### Computed shear modulus and longitudinal speed of sound for a set of crystals of space group Cmc2_1

This table gives calculated shear modulus and longitudinal speed of sound for 7 crystals of space group Cmc2_1. The method is PET-OMat-S, and the program is UPET 0.3.1. The mean atomic mass is not a calculated result. It follows directly from the formula.

| crystal | shear modulus (GPa) | mean atomic mass (u) | longitudinal speed of sound (km/s) |
|---|---|---|---|
| Ba2PbP2 | 14 | 108.76 | 3.007 |
| Al3P2N | 59 | 26.15 | 8.422 |
| MgCdHgO3 | 21 | 64.22 | 4.216 |
| Li2La2GaSi2 | 38 | 59.66 | 4.842 |
| GaIn2P3 | 37 | 65.38 | 5.037 |
| Al3PN2 | 93 | 23.32 | 9.517 |
| MgCd2Se2S | 16 | 73.19 | 3.938 |

The highest shear modulus belongs to Al3PN2 (93 GPa), the lowest shear modulus to Ba2PbP2 (14 GPa). There is a tendency for the shear modulus to be lower in crystals whose mean atomic mass is higher. Compare GaIn2P3 with MgCdHgO3: a higher mean atomic mass for GaIn2P3 (65.38 u against 64.22 u) comes with a higher shear modulus (37 GPa against 21 GPa). The 4 crystals that contain phosphorus have a mean shear modulus of 51 GPa, the others one of 25 GPa.